### Results for point defects in crystals that contain selenium: change in volume per atom and distance to the site's neighbours

LDA calculations in VASP give the change in volume per atom and distance to the site's neighbours shown below for 12 point defects in crystals that contain selenium.

```
crystal     crystal structure                                                                defect  change in volume (%)  mean distance to neighbours (Å)
MoSe2                P6_3/mmc                                                                25% La                   7.7                           2.9038
Sn4Se3S5                  R3m                                                                10% Br                   1.2                           2.8611
WSe2                 P6_3/mmc  Bi-doped, −0.5% biaxial strain in the (0001) plane, cell of 24 atoms                   2.0                           2.8502
WMoSe3S                  P3m1                                                                25% Bi                   3.8                           2.8281
Mg2Cd2SeS3               Pmm2                                                              12.5% Bi                   2.5                           2.7362
Sn4SeS7                   R3m                                            As-doped, cell of 24 atoms                   0.1                           2.7078
PdSe2                    Pa-3                                                              6.25% As                  -0.2                           2.4954
Cd3HgTe3Se                R3m                                             P-doped, cell of 32 atoms                  -1.1                           2.4667
GaCuSe2                 I-42d  Pt-doped, +0.75% biaxial strain in the (001) plane, cell of 32 atoms                   1.0                           2.4379
MgZn3Se3S                  Pm                                            Al-doped, cell of 32 atoms                   1.5                           2.4348
Cd4PbSe5                 Imm2                                                              12.5% Al                  -3.5                           2.4085
Zn4CdSe2S3                R3m                                             P-doped, cell of 30 atoms                  -1.1                           2.2765
```

MoSe2 with 25% La shows the largest distance to the site's neighbours here (2.9038 Å), while P-doped Zn4CdSe2S3 shows the smallest (2.2765 Å). Crystals whose distance to the site's neighbours is larger tend to have a larger change in volume per atom as well. Compared with Mg2Cd2SeS3 with 12.5% Bi, Sn4Se3S5 with 10% Br has a larger distance to the site's neighbours (2.8611 Å, 2.7362 Å) and still a smaller change in volume per atom (1.2 %, 2.5 %). Crystals that contain cadmium (4 in all) average 2.4720 Å in distance to the site's neighbours, against 2.6899 Å for the remaining ones.